### Phonon-limited resistivity at 300 K, electron–phonon coupling constant and minimum optical phonon frequency of crystals of space group P4mm

The table lists the phonon-limited resistivity at 300 K, electron–phonon coupling constant and minimum optical phonon frequency of 8 crystals of space group P4mm, calculated with r2SCAN in the unnamed code.

| crystal | resistivity from phonons at 300 K (μΩ cm) | electron–phonon coupling λ | min. optical phonon at Γ (cm⁻¹) |
|---|---|---|---|
| TiTaRe2 | 10.4 | 0.294 | 111 |
| TiAlAg2 | 16.6 | 0.302 | 88 |
| TiMoGe2 | 17.7 | 0.405 | 126 |
| TaAlCoNi | 17.8 | 0.339 | 141 |
| TiWGe2 | 18.1 | 0.416 | 119 |
| TaAlNiCu | 18.9 | 0.627 | 138 |
| TiAlCu2 | 21.3 | 0.426 | 180 |
| TiTaAlMo | 35.8 | 0.306 | 137 |

A higher minimum optical phonon frequency mostly goes with a higher phonon-limited resistivity at 300 K. TaAlCoNi has a higher minimum optical phonon frequency than TiTaAlMo (141 cm⁻¹ against 137 cm⁻¹). Its phonon-limited resistivity at 300 K, at 17.8 μΩ cm, is nevertheless lower than the 35.8 μΩ cm of TiTaAlMo. At 180 cm⁻¹, the minimum optical phonon frequency of TiAlCu2 is the highest in the table. That of TiAlAg2, at 88 cm⁻¹, is the lowest.